Calculated mean nearest-neighbour distance, formation energy and Fermi velocity for crystals that contain tantalum

The table below contains 12 crystals that contain tantalum. For each of them it gives the mean nearest-neighbour distance, formation energy and Fermi velocity, which were calculated with LDA using VASP 6.6.1.

```
crystal           mean nearest-neighbour distance (Å)  formation energy (eV/atom)  mean Fermi velocity (×10⁵ m/s)
Ta2SiGe (Cmmm)                                 2.5682                       -0.20                            7.42
TaAlAgRu (F-43m)                               2.7020                       -0.10                            2.62
TaNbC2 (R-3m)                                  2.2095                       -0.65                            7.64
TiTaIr2 (P4/mmm)                               2.6715                       -0.74                            4.13
ZrTaN2 (P-6m2)                                 2.2019                       -1.82                            4.62
TaAlCoPt (P4mm)                                2.5135                       -0.68                            3.62
TaNbSi (P3m1)                                  2.5279                       -0.05                            5.51
TaAlCoRu (P4mm)                                2.5702                       -0.51                            3.00
TaNbC2 (P-3m1)                                 2.2518                       -0.22                            4.16
TaWC2 (P4/mmm)                                 2.1852                       -0.23                            8.40
Ta2MnFe (P4/mmm)                               2.5987                       -0.24                            3.34
TaCoRhRu (Pmmm)                                2.6389                       -0.36                            3.96
```

Looking at the Fermi velocity and the mean nearest-neighbour distance side by side, one tends to fall as the other rises. Ta2SiGe and TaNbC2 (P-3m1) go against this tendency. The Fermi velocity of Ta2SiGe (7.42 ×10⁵ m/s) is higher than that of TaNbC2 (P-3m1) (4.16 ×10⁵ m/s), yet its mean nearest-neighbour distance (2.5682 Å) is larger than the mean nearest-neighbour distance of TaNbC2 (P-3m1) (2.2518 Å). The mean nearest-neighbour distance ranges from 2.1852 Å for TaWC2 to 2.7020 Å for TaAlAgRu.